This table contains 9 crystals of the CsCl type. Their density and volume per atom were not taken from experiment but calculated with PBE in the unnamed plane-wave code.

| crystal | density (g/cm³) | volume per atom (Å³) |
|---|---|---|
| NaCl | 2.25 | 21.5 |
| LiF | 2.57 | 8.4 |
| KF | 2.79 | 17.3 |
| NaF | 2.96 | 11.8 |
| SrO | 5.59 | 15.4 |
| BeNi | 6.31 | 8.9 |
| CuI | 6.51 | 24.3 |
| TaPb | 15.18 | 21.2 |
| PdOs | 16.57 | 14.9 |

Within this set of crystals, the volume per atom cannot be inferred from the density, since no clear connection between the two is present. In this workflow, density is taken as mean atomic mass over volume per atom. A factor of 1.6605 converts u per Å³ into g/cm³. At the upper end of the range of volume per atom lies CuI with 24.3 Å³. At the lower end lies LiF with 8.4 Å³. The 3 crystals that contain fluorine have a mean volume per atom of 12.5 Å³, the remaining ones a mean of 17.7 Å³.